### Table of mean nearest-neighbour distance and density for crystals of space group I4mm

We calculated the mean nearest-neighbour distance and density of 8 crystals of space group I4mm with PET-OMat-S in UPET. The table reports the results. The mean atomic mass is not a result of the calculations. It follows directly from the formula.

| crystal | mean atomic mass (u) | mean nearest-neighbour distance (Å) | density (g/cm³) |
|---|---|---|---|
| SnPb2TeS2 | 120.80 | 2.852 | 6.53 |
| SrPdGe3 | 82.39 | 2.685 | 6.43 |
| LaIrGe3 | 109.80 | 2.607 | 8.93 |
| EuRhGe3 | 94.55 | 2.596 | 7.82 |
| Al3CuRu | 49.11 | 2.580 | 5.89 |
| Zr3Hf4C3N4 | 77.12 | 2.287 | 10.46 |
| GdInCuO4 | 57.09 | 2.108 | 7.59 |
| Li2PCN | 14.17 | 1.766 | 1.26 |

At 2.852 Å, the mean nearest-neighbour distance of SnPb2TeS2 is the largest in the table. At the other end stands Li2PCN, with 1.766 Å. As a rule, a larger mean nearest-neighbour distance goes with a higher mean atomic mass, though the rule need not hold for every pair. Compare SrPdGe3 with LaIrGe3. The mean nearest-neighbour distance is 2.685 Å for SrPdGe3 and 2.607 Å for LaIrGe3. The mean atomic mass, however, is 82.39 u for SrPdGe3 and 109.80 u for LaIrGe3, so it is lower for SrPdGe3. EuRhGe3 and Al3CuRu have nearly the same mean nearest-neighbour distance, 2.596 Å and 2.580 Å. Their mean atomic masses differ clearly, at 94.55 u and 49.11 u.